Volume per atom and density of crystals that contain beryllium

We calculated the volume per atom and density of 14 crystals that contain beryllium with PBE. The calculations were run in VASP. The results are in the table. The column with the mean atomic mass needs no calculation. The formula is enough to find it.

| crystal | structure | volume per atom (Å³) | mean atomic mass (u) | density (g/cm³) |
|---|---|---|---|---|
| BeRe | CsCl type | 11.38 | 97.61 | 14.24 |
| Mg4Zn3Be5S12 | P1 | 18.49 | 30.13 | 2.71 |
| BeCdS4 | P1 | 19.15 | 41.61 | 3.61 |
| Be2CdS3 | P4/mmm | 18.45 | 37.77 | 3.40 |
| ZnBe3Se | P6_3mc | 21.56 | 34.28 | 2.64 |
| BeS | Cmcm | 16.39 | 20.54 | 2.08 |
| BeTeS4 | I-42m | 20.08 | 44.14 | 3.65 |
| BeH4 | I4/mmm | 4.90 | 2.61 | 0.88 |
| BeCd4Te | P6/mmm | 23.41 | 97.71 | 6.93 |
| Lu3BeH3 | Pm-3m | 18.28 | 76.71 | 6.97 |
| ZnBe2Se3 | P-4m2 | 22.88 | 53.39 | 3.88 |
| Be4Te | Im-3m | 17.20 | 32.73 | 3.16 |
| MgBe2S3 | P4/mmm | 20.82 | 23.08 | 1.84 |
| Zn4BeO | F-43m | 14.21 | 47.76 | 5.58 |

The density is highest for BeRe, at 14.24 g/cm³. It is lowest for BeH4, at 0.88 g/cm³. Crystals with a higher density mostly have a higher mean atomic mass as well. This is a trend, not a strict rule.

BeRe does not fit the trend when compared with BeCd4Te. It has the higher density of the two (14.24 g/cm³ and 6.93 g/cm³). However, its mean atomic mass is lower (97.61 u and 97.71 u). The volume per atom is 23.41 Å³ for BeCd4Te. For BeRe it is 11.38 Å³. This larger volume makes BeCd4Te less dense, although its atoms are heavier.